# Calculated work function, mean nearest-neighbour distance and density of states near the Fermi level for films with (001) faces

The following table covers 9 films with (001) faces and gives their work function, mean nearest-neighbour distance and density of states near the Fermi level as calculated with PBEsol in VASP 6.6.1.

| crystal | crystal structure | film | work function (eV) | mean nearest-neighbour distance (Å) | DOS within 0.2 eV of the Fermi level (states/eV per atom) |
|---|---|---|---|---|---|
| Ag2Au3(001) | – | 7 Å, Ag at the surface | 4.262 | 2.798 | 0.3 |
| Al3Ag(001) | C2/m | 14.4 Å | 4.167 | 2.742 | 0.3 |
| Cu2Au(001) | – | 11 Å, Au at the surface | 5.155 | 2.524 | 0.3 |
| LiFeO2(001) | I4_1/amd | 4.1 Å | 4.785 | 1.996 | 0.4 |
| Au(001) | fcc | 12.2 Å | 5.210 | 2.868 | 0.3 |
| Fe(001) | bcc | 12.5 Å | 4.034 | 2.403 | 1.2 |
| TiSi2(001) | – | 7 Å, Si at the surface | 4.489 | 2.453 | 0.5 |
| Ta(001) | bcc | 10.0 Å | 3.885 | 2.767 | 0.8 |
| Al2Co(001) | I4/mmm | 4.1 Å | 3.870 | 2.494 | 1.3 |

A larger work function usually goes with a lower density of states near the Fermi level in this set. One exception is LiFeO2(001) compared with Al3Ag(001). Its work function is larger (4.785 eV against 4.167 eV), while its density of states near the Fermi level is higher (0.4 states/eV per atom against 0.3 states/eV per atom). Averaged over the 3 crystals that contain gold, the work function is 4.876 eV. The other crystals average 4.205 eV. Au(001) has the largest work function in the table, at 5.210 eV, and Al2Co(001) the smallest, at 3.870 eV. The work function hardly separates Ta(001) (3.885 eV) from Al2Co(001) (3.870 eV), while the density of states near the Fermi level does: 0.8 states/eV per atom against 1.3 states/eV per atom.